In the table below, 13 point defects in crystals that contain sodium are listed together with their density of states near the Fermi level and defect formation energy, which were calculated with PBE using VASP.

```
crystal     crystal structure                                                                        defect  DOS within 0.4 eV of the Fermi level (states/eV per atom)  defect formation energy (eV)
Na4PtRuSb4               C2/m                            Pt-on-Na antisite (15-fold site), cell of 30 atoms                                                       0.49                          0.48
NaPt2             cubic Laves                                              O interstitial, cell of 25 atoms                                                       0.47                          0.56
NaAu2                I4_1/amd  Au-on-Na antisite, −0.5% biaxial strain in the (001) plane, cell of 24 atoms                                                       0.26                          1.77
NaLiSc2Te4             P4/mmm                          Te vacancy (next to 2 Li and 4 Sc), cell of 31 atoms                                                       0.22                          2.53
NaCd3                   Fm-3m                                                  Na vacancy, cell of 31 atoms                                                       0.33                          0.04
NaLiAg6                  C2/m                                                  Na vacancy, cell of 31 atoms                                                       0.27                          0.82
NaBi                   P4/mmm                                                  Na vacancy, cell of 31 atoms                                                       0.43                          0.38
NaTiO2                   R-3m                                                  Ti vacancy, cell of 27 atoms                                                       0.27                          0.85
NaAg2             cubic Laves                                              H interstitial, cell of 25 atoms                                                       0.27                          0.53
NaAlSi                   Cmme           Na vacancy, −1% biaxial strain in the (110) plane, cell of 23 atoms                                                       0.19                          0.98
NaLiHg                  P-6m2                                                  Hg vacancy, cell of 35 atoms                                                       0.46                          0.80
NaAlGe                 P4/nmm                                                  Ge vacancy, cell of 23 atoms                                                       0.21                          1.42
NaCrN2                  I-42d                                                  Na vacancy, cell of 31 atoms                                                       0.43                          1.39
```

Of the crystals listed, the Pt-on-Na antisite in Na4PtRuSb4 has the highest density of states near the Fermi level, at 0.49 states/eV per atom, and the Na vacancy in NaAlSi the lowest, at 0.19 states/eV per atom. Crystals with a higher defect formation energy mostly have a lower density of states near the Fermi level.

The O interstitial in NaPt2 and the Na vacancy in NaCd3 run against this tendency. Although the O interstitial in NaPt2 has the higher defect formation energy (0.56 eV, compared with 0.04 eV for the Na vacancy in NaCd3), its density of states near the Fermi level of 0.47 states/eV per atom is higher than the 0.33 states/eV per atom of the Na vacancy in NaCd3. The Na vacancy in NaCrN2 and the H interstitial in NaAg2 constitute a further counterexample. The higher defect formation energy is obtained for the Na vacancy in NaCrN2, at 1.39 eV compared with 0.53 eV for the H interstitial in NaAg2. Nevertheless, the density of states near the Fermi level of the Na vacancy in NaCrN2 (0.43 states/eV per atom) is higher than the 0.27 states/eV per atom calculated for the H interstitial in NaAg2.

The defects are neutral, and their energies refer to atoms exchanged with the pure elements.